## Crystals of three elements: Debye temperature, mean nearest-neighbour distance, formation energy and shear modulus

Below are the Debye temperature, mean nearest-neighbour distance, formation energy and shear modulus of 8 crystals of three elements. All values come from PET-MAD-S 1.6 calculations run in UPET.

| crystal | structure | elastic Debye temperature (K) | mean nearest-neighbour distance (Å) | formation energy (eV/atom) | shear modulus (GPa) |
|---|---|---|---|---|---|
| Ti3V2N5 | Immm | 760.03 | 2.087 | -1.6779 | 130.88 |
| HfVN2 | P-6m2 | 637.08 | 2.140 | -1.5180 | 185.11 |
| ZnBeS2 | P3m1 | 471.73 | 2.165 | -1.0919 | 45.33 |
| MgCuP | P4/nmm | 443.89 | 2.484 | -0.4966 | 47.87 |
| In6AsP5 | P3m1 | 272.35 | 2.561 | -0.3738 | 28.71 |
| AlGa4Sb5 | R3m | 248.46 | 2.659 | -0.2414 | 27.83 |
| NaBCl4 | Cmcm | 171.86 | 2.038 | -1.4349 | 4.47 |
| KMg2Ga | F-43m | 140.26 | 3.232 | 0.1843 | 3.80 |

Ti3V2N5 has the highest Debye temperature, 760.03 K, while KMg2Ga has the lowest, 140.26 K. The Debye temperature and the shear modulus tend to rise together: a higher Debye temperature usually goes with a higher shear modulus. Ti3V2N5 and HfVN2 go against this tendency. The Debye temperature of Ti3V2N5 is higher (760.03 K against 637.08 K), yet its shear modulus is lower: 130.88 GPa against 185.11 GPa.